# Gap between filled and empty levels and defect formation energy for a set of point defects in crystals that contain oxygen

Using r2SCAN+D3(BJ) in the unnamed plane-wave code, we obtained the gap between filled and empty levels and defect formation energy of 10 point defects in crystals that contain oxygen. The table shows them.

\begin{tabular}{lrrrr}
\hline
crystal & crystal structure & defect & gap between filled and empty levels (eV) & defect formation energy (eV) \\
\hline
BaY2O4 & spinel & Ba vacancy, cell of 27 atoms & 0.4 & 9.416 \\
LaGaSe2O & Pca2\_1 & Li interstitial, cell of 41 atoms & 0.0 & -0.315 \\
K3NbO8 & I-42m & O vacancy (3-fold site), cell of 23 atoms & 3.2 & -0.056 \\
Bi2SeO5 & Aem2 & O vacancy (site 5 of 6), cell of 31 atoms & 2.0 & 2.618 \\
TaInO4 & P2/c & Cu interstitial, cell of 25 atoms & 0.0 & 4.331 \\
Si3SnO8 & Immm & O vacancy (site 2 of 3), cell of 47 atoms & 3.2 & 6.929 \\
Cu3AgO2 & R-3m & H interstitial, cell of 25 atoms & 0.0 & 0.968 \\
MgZnO2 & P3m1 & Zn vacancy, +2\% biaxial strain in the (0001) plane, cell of 35 atoms & 0.0 & 6.292 \\
In2Ge2O7 & Fd-3m & O interstitial, cell of 45 atoms & 2.4 & 2.192 \\
SnPbO3 & Cmcm & Sn vacancy, cell of 29 atoms & 1.0 & 8.056 \\
\hline
\end{tabular}

Here, knowing the defect formation energy says little about the gap between filled and empty levels.

Neutral defects are assumed throughout. Energies refer to the pure elements as the source and sink of atoms.